**Screening of crystals that contain antimony by estimated Vickers hardness, Poisson's ratio and density**

Using UPET with PET-MAD-S 1.6, we computed the estimated Vickers hardness, Poisson's ratio and density for a set of 10 crystals that contain antimony, listed in the table that follows.

| crystal | estimated Vickers hardness (GPa) | Poisson's ratio | density (g/cm³) |
|---|---|---|---|
| Al2SbAs (P3m1) | 5 | 0.2682 | 3.973 |
| Al3GaSb4 (Pm) | 4 | 0.2673 | 4.505 |
| Al2GaSb2As (Cm) | 5 | 0.2573 | 4.531 |
| Al2GaInSb4 (Amm2) | 4 | 0.2819 | 4.905 |
| AlIn3Sb2P2 (Fmm2) | 4 | 0.2924 | 4.914 |
| Ga3SbAsP (Imm2) | 6 | 0.2355 | 5.079 |
| AlGa2InSb4 (R3m) | 4 | 0.2705 | 5.216 |
| Ga3InSb4 (Pm) | 4 | 0.2515 | 5.534 |
| GaIn2Sb2As (Cm) | 4 | 0.2741 | 5.589 |
| InB2Sb3 (Imm2) | 7 | 0.2430 | 6.182 |

As a rule, though not without exceptions, a crystal with a higher estimated Vickers hardness in this table has a lower Poisson's ratio. Compare Al2SbAs with Ga3InSb4: the estimated Vickers hardness is higher for Al2SbAs (5 GPa against 4 GPa), while the Poisson's ratio is higher (0.2682 against 0.2515). Among these crystals, AlIn3Sb2P2 has the highest Poisson's ratio, at 0.2924, while Ga3SbAsP has the lowest Poisson's ratio, at 0.2355. The mean Poisson's ratio is 0.2729 among the 6 crystals that contain aluminium and 0.2510 among the rest.